## Bulk modulus and transverse speed of sound in crystals of four elements

The table below lists the bulk modulus and transverse speed of sound of 13 crystals of four elements. I calculated all values with PET-OMAD-S in UPET.

```
crystal	bulk modulus (GPa)	transverse speed of sound (km/s)
Na3As2PI2 (Fmm2)	10.7	1.5
TiZnCdSe4 (I-4)	30.3	1.6
Ga2CdSnSb4 (Cm)	42.2	1.9
Cd2SiSnAs4 (Ama2)	56.7	2.1
Cd2Sn2AsP3 (Pc)	58.8	2.3
LaLu4Sc3S12 (Pm)	62.7	2.1
Ga2InBAs4 (Pm)	69.2	2.7
CaGeBH (P3m1)	81.2	4.4
YScPt2Sb2 (P-4m2)	111.2	2.4
MgZrGaRu (F-43m)	124.8	2.2
AlCuAgPt (P4/mmm)	146.1	2.2
Y6AlGaN8 (C2/m)	173.3	3.7
YSc3In2N6 (Amm2)	179.9	4.3
```

I see a general tendency for the transverse speed of sound to be higher when the bulk modulus is higher. It is a tendency, not a law. The rule does not hold for AlCuAgPt compared with Ga2InBAs4. Its bulk modulus is higher (146.1 GPa versus 69.2 GPa), but its transverse speed of sound is lower (2.2 km/s versus 2.7 km/s).